For 15 crystals of four elements I calculated the Poisson's ratio and density with PET-OMat-S in UPET. The results are in the table that follows.

```
crystal,structure,Poisson's ratio,density (g/cm³)
CuAuBiSb,P3m1,0.40,10.61
ScAl3Ga2N6,Cm,0.27,4.16
V2Mo2Si7Ge,Cm,0.20,5.78
Ti3NiPd4Si8,Pm,0.37,6.04
LaFeSO2,P4/mmm,0.31,5.61
LaScBi2O6,R3,0.37,7.28
NbMoSiC,P3m1,0.31,7.16
Hg2PdPt3Te6,P-3m1,0.33,10.08
Nb2V3WC3,R3,0.31,8.37
LiScTeS,Pmm2,0.25,3.87
TbCoAgB2,I-4m2,0.29,8.96
LiAg3Pt2H4,C2,0.39,10.24
Ti4AlCN4,R3m,0.26,4.96
Ir2RuWO8,Cmmm,0.33,9.88
TiFe2PbO6,R3,0.34,6.43
```

Crystals with a higher Poisson's ratio tend to have a higher density as well, though not in every case. One exception is Ti3NiPd4Si8: its Poisson's ratio is higher than that of TbCoAgB2 (0.37 against 0.29), yet its density is lower (6.04 g/cm³ against 8.96 g/cm³). The same happens with ScAl3Ga2N6 and V2Mo2Si7Ge. Although ScAl3Ga2N6 has the higher Poisson's ratio (0.27 versus 0.20), its density is lower: 4.16 g/cm³ against 5.78 g/cm³ for V2Mo2Si7Ge. The density ranges from 3.87 g/cm³ for LiScTeS to 10.61 g/cm³ for CuAuBiSb.